Calculated values of change in volume per atom, distance to the site's neighbours and substitution energy for point defects in crystals that contain oxygen

The table lists 11 point defects in crystals that contain oxygen together with their change in volume per atom, distance to the site's neighbours and substitution energy, calculated with PBE in VASP.

\begin{tabular}{lrrrrr}
\hline
crystal & crystal structure & defect & change in volume (\%) & mean distance to neighbours (Å) & substitution energy (eV) \\
\hline
Al3InO6 & R3 & Si-doped, cell of 40 atoms & 0.4 & 1.8298 & 3.186 \\
In2O3 & R-3c & W-doped, cell of 30 atoms & 2.9 & 2.0004 & 0.592 \\
InGaZnO4 & R3m & Sn-doped, cell of 28 atoms & 3.7 & 2.0591 & 1.758 \\
VCdAgO4 & Pnma & Mg-doped, cell of 28 atoms & -1.3 & 2.0699 & -2.984 \\
ScNbO4 & Pmc2\_1 & Ta-doped, cell of 24 atoms & 0.0 & 2.0819 & -0.498 \\
SiO2 & P3\_121 & F-doped, cell of 27 atoms & 6.2 & 2.0952 & 2.927 \\
Ba2TiSnO6 & P4mm & N-doped, cell of 40 atoms & 0.5 & 2.1212 & 5.137 \\
ZnSnO3 & R3c & In-doped, cell of 40 atoms & 0.5 & 2.1905 & 1.945 \\
CuBiSeO & P4/nmm & As-doped, cell of 32 atoms & 0.4 & 2.4598 & 0.949 \\
ZrHf3O8 & Pmm2 & Cl-doped, cell of 24 atoms & 7.2 & 2.6778 & 5.106 \\
BaSnO3 & cubic perovskite & Sr-doped, cell of 40 atoms & -0.7 & 2.9198 & 0.004 \\
\hline
\end{tabular}

The substitution energy ranges from -2.984 eV for Mg-doped VCdAgO4 to 5.137 eV for N-doped Ba2TiSnO6. The change in volume per atom and the substitution energy tend to rise together across the table. An exception is W-doped In2O3 compared with Si-doped Al3InO6. Although W-doped In2O3 has the larger change in volume per atom, 2.9 % against 0.4 %, its substitution energy of 0.592 eV is lower than the 3.186 eV of Si-doped Al3InO6.

Only neutral defects are treated, and the pure elements serve as the source and sink of the exchanged atoms.